**Computed transverse speed of sound, longitudinal speed of sound, elastic constant C11 and elastic constant C12 across crystals that contain nitrogen**

We ran PET-OMat-S calculations in UPET for 17 crystals that contain nitrogen, and the table shows the resulting transverse speed of sound, longitudinal speed of sound, elastic constant C11 and elastic constant C12.

| crystal | transverse speed of sound (km/s) | longitudinal speed of sound (km/s) | C11 (GPa) | C12 (GPa) |
|---|---|---|---|---|
| NiN (zinc blende) | 1.7 | 6.22 | 220.10 | 201.7 |
| TiNbN2 (P-6m2) | 5.3 | 8.91 | 529.13 | 151.5 |
| Hf8N5 (P-4m2) | 2.7 | 4.93 | 361.45 | 135.5 |
| TiNb3CN3 (P4/mmm) | 4.2 | 7.89 | 572.28 | 136.7 |
| Al3SbPN (P3m1) | 2.7 | 5.46 | 88.14 | 49.8 |
| Al3GaIn2N6 (P3m1) | 4.1 | 7.30 | 276.18 | 97.4 |
| MgSiN2 (P3m1) | 5.3 | 9.27 | 277.31 | 96.9 |
| Hf2Ti2N3 (R3m) | 3.1 | 5.78 | 362.82 | 108.8 |
| HfTiV2C2N2 (P4/mmm) | 4.8 | 8.04 | 468.43 | 167.9 |
| RuMoN2 (P-3m1) | 3.5 | 6.99 | 379.59 | 253.0 |
| Hf2TaNbCN3 (P4mm) | 3.4 | 6.07 | 441.57 | 240.3 |
| TaMo3N4 (R-3m) | 2.5 | 6.19 | 402.74 | 267.8 |
| Nb2Ru3N5 (R-3m) | 2.7 | 6.43 | 441.03 | 225.9 |
| Mn6Cd2CN (P4/mmm) | 2.1 | 4.21 | 119.69 | 75.2 |
| Ba3Sr3Zn2N6 (P-6) | 2.4 | 4.16 | 75.88 | 22.9 |
| HoN (rock salt) | 3.5 | 5.67 | 334.14 | 74.2 |
| Ti4CrN3 (P6_3/mmc) | 4.3 | 7.96 | 342.79 | 129.4 |

- Of all entries, Ba3Sr3Zn2N6 has the lowest longitudinal speed of sound and MgSiN2 the highest, at 4.16 km/s and 9.27 km/s respectively.
- On the whole, transverse speed of sound and longitudinal speed of sound rise together here: a higher transverse speed of sound usually comes with a higher longitudinal speed of sound.
- An example that goes the other way: the transverse speed of sound of Hf8N5 (2.7 km/s) is higher than that of NiN (1.7 km/s), and still Hf8N5 has a lower longitudinal speed of sound, 4.93 km/s compared with 6.22 km/s.
- The mean longitudinal speed of sound is 7.72 km/s for the 5 crystals that contain titanium and 6.08 km/s for all the others.